**Point defects in crystals that contain sulfur: change in volume per atom, maximum gap near the Fermi level and distance to the site's neighbours**

The table below lists change in volume per atom, maximum gap near the Fermi level and distance to the site's neighbours for 8 point defects in crystals that contain sulfur, calculated with HSE06 in the unnamed plane-wave code.

| crystal | crystal structure | defect | change in volume (%) | max. gap near the Fermi level (eV) | mean distance to neighbours (Å) |
|---|---|---|---|---|---|
| ZnS | wurtzite | 5.56% Te | 2.232 | 3.05 | 2.5750 |
| AlAgS2 | P3m1 | 12.5% Se | 2.099 | 2.56 | 2.4880 |
| CdCu2SiS4 | Pmn2_1 | Ag-doped, cell of 32 atoms | -0.462 | 2.41 | 2.5494 |
| CdS | wurtzite | Ca-doped, cell of 36 atoms | 1.124 | 2.30 | 2.6888 |
| BaLaAlS4 | P2_1/m | Zr-doped, cell of 28 atoms | -1.454 | 1.70 | 2.7045 |
| CuInS2 | I-42d | 25% Cd | 6.470 | 0.87 | 2.5513 |
| PbS | rock salt | 6.25% Mg | -1.941 | 0.83 | 2.7690 |
| HgS | zinc blende | 12.5% Pb | 4.779 | 0.20 | 2.7781 |

The largest change in volume per atom in the table belongs to CuInS2 with 25% Cd (6.470 %), the smallest to PbS with 6.25% Mg (-1.941 %). I see no consistent connection between change in volume per atom and distance to the site's neighbours in these data.